**Table of in-plane Young's modulus and mean nearest-neighbour distance for single layers that contain nitrogen**

Below are the in-plane Young's modulus and mean nearest-neighbour distance for 9 single layers that contain nitrogen. All values were calculated with SevenNet-0 using SevenNet.

```
crystal,in-plane Young's modulus (N/m),mean nearest-neighbour distance (Å)
AlN,109.72,1.799
Al3BN4,119.42,1.626
Hf2BrN2Cl,95.92,2.363
GaN,81.68,1.841
BN,198.18,1.447
Hf2IBrN2,102.68,2.419
AlB3N4,130.64,1.503
Hf2BrN2F,84.28,2.290
AlBN2,122.25,1.534
```

In most cases, a crystal with a larger mean nearest-neighbour distance has a lower in-plane Young's modulus. Against this tendency, Hf2IBrN2 has a larger mean nearest-neighbour distance than GaN (2.419 Å against 1.841 Å) and still a higher in-plane Young's modulus (102.68 N/m against 81.68 N/m). At the top of the range of mean nearest-neighbour distance is Hf2IBrN2 with 2.419 Å. At the bottom is BN with 1.447 Å.